### Calculated distance to the site's neighbours and change in volume per atom of point defects in crystals that contain platinum

Each of the 8 point defects in crystals that contain platinum below appears with its distance to the site's neighbours and change in volume per atom, computed with MACE-MPA-0 in MACE.

| crystal | crystal structure | defect | mean distance to neighbours (Å) | change in volume (%) |
|---|---|---|---|---|
| CoNi2PtSi4 | P2_1/m | 12.5% Zn | 2.5783 | 1.54 |
| Cu3Pt | Cu3Au type | Co-doped, cell of 32 atoms | 2.5909 | −0.94 |
| Co3Cu3Pt2 | P-4m2 | 25% Ag | 2.6263 | 0.80 |
| AlCu3Pt4 | I4/mmm | Co-doped, cell of 32 atoms | 2.6672 | −0.77 |
| FeCoPt2 | Cmmm | 25% Ni | 2.6904 | −0.07 |
| CuPt | R-3m | Au-doped, cell of 32 atoms | 2.7320 | 0.58 |
| Pt2WMo | Pmm2 | 12.5% Au | 2.8127 | 0.74 |
| Pt3Ru5 | P-6m2 | 16.7% Au | 2.8395 | 0.92 |

Between change in volume per atom and distance to the site's neighbours, the table shows no evident trend. Averaged over the 4 crystals that contain copper, the change in volume per atom is −0.08 %, compared with 0.78 % for the rest. At 1.54 %, the change in volume per atom of CoNi2PtSi4 with 12.5% Zn is the largest in the table, while Co-doped Cu3Pt has the smallest, −0.94 %.